### Calculated band gap and ionisation energy of sheets that contain tellurium

Runs with PBE in GPAW 26.7.0 give the band gap and ionisation energy of 9 sheets that contain tellurium shown below.

```
crystal      band gap (eV)  ionisation energy (eV)
Ga3TeSeS              1.68                    5.68
In8TeSe4S3            1.49                    5.95
PbBi2Te4              1.00                    5.44
Bi3SbTe2Se4           0.92                    5.76
GeBiSbTe3Se           0.75                    5.07
Y2Te2S                0.73                    5.70
HfTiGe2Te8            0.53                    4.49
CrMoGe2Te6            0.25                    5.05
CrMoSn2Te6            0.21                    4.97
```

Sorting by band gap roughly sorts by ionisation energy too: the larger the band gap, the higher the ionisation energy, on the whole. Not every pair follows the rule. The band gap of Ga3TeSeS is larger than that of Bi3SbTe2Se4, 1.68 eV against 0.92 eV, yet its ionisation energy, 5.68 eV, is lower than that of Bi3SbTe2Se4, 5.76 eV. The band gap ranges from 0.21 eV for CrMoSn2Te6 to 1.68 eV for Ga3TeSeS.